### Overview of ionisation energy and energy above the bulk in sheets that contain phosphorus

The table below lists the ionisation energy and energy above the bulk of 13 sheets that contain phosphorus, all calculated with PBE+D3(BJ) in GPAW.

| crystal | form | ionisation energy (eV) | energy above the bulk (J/m²) |
|---|---|---|---|
| AsP | 3 layers | 4.32 | 0.690 |
| P2Se3 | 2 layers | 5.28 | 0.403 |
| AgBiP2Se6 | 2 layers | 5.43 | 0.377 |
| VAgP2Se6 | 2 layers | 5.05 | 0.340 |
| SiGeP2 | 2 layers | 5.05 | 0.450 |
| SbPO4 | single layer | 6.70 | 0.530 |
| SiGe2P3 | single layer | 5.67 | 0.437 |
| AsPO4 | 3 layers | 8.67 | 0.885 |
| SnP2S6 | 2 layers | 6.20 | 0.303 |
| ZnPS3 | 2 layers | 6.01 | 0.330 |
| Ge2AsP | single layer | 5.40 | 0.486 |
| NbInP2Br2 | single layer | 5.80 | 0.337 |
| SiP2 | 3 layers | 5.12 | 0.470 |

In this set, SnP2S6 has the lowest energy above the bulk, at 0.303 J/m², and AsPO4 the highest energy above the bulk, at 0.885 J/m². We see no consistent pattern between the ionisation energy and the energy above the bulk among these entries. The 3 crystals that contain arsenic have a mean energy above the bulk of 0.687 J/m², compared with 0.398 J/m² for the rest.